Data set on crystals that contain phosphorus, with volume per atom and density

This entry records volume per atom and density of 18 crystals that contain phosphorus. The values were calculated with PBE, using VASP. The mean atomic mass was derived from the formula alone.

```
crystal,structure,volume per atom (Å³),density (g/cm³),mean atomic mass (u)
LiYP,P3m1,27.6,2.5,42.27
P4C,I-4,16.9,2.7,27.18
ScAl2P3,P4mm,18.8,2.8,31.97
Al2GaP3,P6_3mc,20.8,2.9,36.10
SrMgP,P6_3/mmc,25.7,3.1,47.63
BeP3,Cu3Au type,13.2,3.2,25.48
KRuP3,cubic perovskite,23.8,3.3,46.62
RbP3,Pm-3n,22.0,3.4,44.60
Rb3Sb2P3,Pm-3m,35.5,3.5,74.11
SnP4,Im-3m,22.2,3.6,48.52
ZnSiP2,C2/c,17.3,3.7,38.85
AsP2,Pnnm,19.7,3.8,45.62
Ga4P3N,I-42m,18.2,4.4,48.23
In3P2,R-3c,26.5,5.1,81.28
GaIn5P6,P4/mmm,20.7,5.5,69.14
Sn4P,Im-3m,29.1,5.8,101.16
CuP,P4/mmm,13.5,5.8,47.26
BiSbP2,P6/mmm,24.5,6.6,98.17
```

In density, the table spanned 2.5 g/cm³ (LiYP) to 6.6 g/cm³ (BiSbP2). In most pairs of crystals, the one with the higher mean atomic mass also had the higher density. Against this tendency, SrMgP had a higher mean atomic mass than ZnSiP2 (47.63 u and 38.85 u) but a lower density (3.1 g/cm³ and 3.7 g/cm³). Even though its atoms were heavier, SrMgP was less dense than ZnSiP2. The reason was the larger volume per atom of SrMgP, 25.7 Å³ compared with 17.3 Å³, since density equals mean atomic mass over volume per atom. SrMgP and CuP had nearly the same mean atomic mass (47.63 u and 47.26 u) but clearly different density: 3.1 g/cm³ against 5.8 g/cm³.